# Table of films that contain cobalt with surface energy, mean nearest-neighbour distance and net spin moment per atom

The following table holds calculated surface energy, mean nearest-neighbour distance and net spin moment per atom for 15 films that contain cobalt. Quantum ESPRESSO 7.5 was used with PBEsol for all of them.

```
crystal         crystal structure    film  surface energy (J/m²)  mean nearest-neighbour distance (Å)  net moment per atom (μB)
FeCo(010)                    Cmme   5.9 Å                    2.7                                 2.38                     2.229
FeCo2(11-20)                P-3m1   6.2 Å                    2.8                                 2.38                     2.067
FeCo2Ni(110)               P4/mmm   6.9 Å                    2.8                                 2.39                     1.739
Mn2Co(001)                   Fmmm  18.0 Å                    3.3                                 2.38                     1.493
Co2Ni(110)                 I4/mmm   5.2 Å                    2.9                                 2.40                     1.465
Co3Ni2(001)                  C2/m   3.9 Å                    3.0                                 2.34                     1.398
CoPd(10-10)                  R-3m   6.1 Å                    2.0                                 2.45                     1.129
Co2Rh2Ru(110)              I4/mmm   3.7 Å                    2.9                                 2.37                     0.909
CoCu(10-10)             NiAs type   4.3 Å                    2.1                                 2.37                     0.864
CoNi2Pt2(010)                Imm2   5.4 Å                    2.4                                 2.45                     0.824
Li2FeCoO4(010)               C2/m   4.2 Å                    1.6                                 1.87                     0.708
Al2Co(11-20)            CdI2 type   5.5 Å                    1.8                                 2.36                     0.285
CdCoAs(100)                P4/nmm   4.0 Å                    0.9                                 2.41                     0.263
AlCoCuW(110)                 P4mm   7.9 Å                    2.4                                 2.44                     0.192
Al2CoAg(110)               P4/mmm   6.0 Å                    1.7                                 2.52                     0.111
```

No crystal in the table has a mean nearest-neighbour distance above that of Al2CoAg(110), which is 2.52 Å. No crystal has one below that of Li2FeCoO4(010), which is 1.87 Å. For these crystals, knowing the net spin moment per atom does not help to guess the mean nearest-neighbour distance.